Calculated values of density of states near the Fermi level and work function are given below for 13 films that contain iridium. All calculations used PBE and were run in GPAW 26.7.0. The geometries used here are those obtained from an earlier relaxation with PBEsol.

```
crystal,crystal structure,film,DOS within 0.2 eV of the Fermi level (states/eV per atom),work function (eV)
Li2GaIr(110),F-43m,10.5 Å,0.33,3.8
BaIr2P2(101),I4/mmm,7.5 Å,0.26,3.9
LaIrSi3(100),I4mm,8.5 Å,0.47,4.0
Al2CuIr(10-10),P6_3mc,10.8 Å,0.34,4.2
V2AlIr(110),–,"8 Å, Al at the surface",1.02,4.4
CuIr(11-20),WC type,8.0 Å,1.05,4.6
V2PtIr(110),–,"8 Å, Pt at the surface",1.26,4.8
TiIrSi2(010),P2_1/m,8.0 Å,0.62,4.8
CoIrSi4(11-20),R-3m,3.9 Å,0.47,4.8
Ni2IrRuSi4(110),–,"8 Å, Ir at the surface",0.48,4.9
CoIr2(100),Immm,5.3 Å,1.42,4.9
Co5Ir2(110),–,"9 Å, Ir at the surface",1.33,5.1
PtIr(010),–,"8 Å, Ir at the surface",1.36,5.5
```

The density of states near the Fermi level ranges from 0.26 states/eV per atom for BaIr2P2(101) to 1.42 states/eV per atom for CoIr2(100). There is a general tendency for the work function to be larger where the density of states near the Fermi level is higher. This does not hold for every pair. V2AlIr(110) has the higher density of states near the Fermi level (1.02 states/eV per atom against 0.47 states/eV per atom for CoIrSi4(11-20)), yet its work function is smaller: 4.4 eV against 4.8 eV. CuIr(11-20) and Ni2IrRuSi4(110) should be flagged as well. In spite of the higher density of states near the Fermi level of CuIr(11-20) (1.05 states/eV per atom, compared with 0.48 states/eV per atom for Ni2IrRuSi4(110)), the work function of CuIr(11-20) is smaller, at 4.6 eV against 4.9 eV. Averaged over the 4 crystals that contain silicon, the density of states near the Fermi level is 0.51 states/eV per atom. For the others the mean is 0.93 states/eV per atom.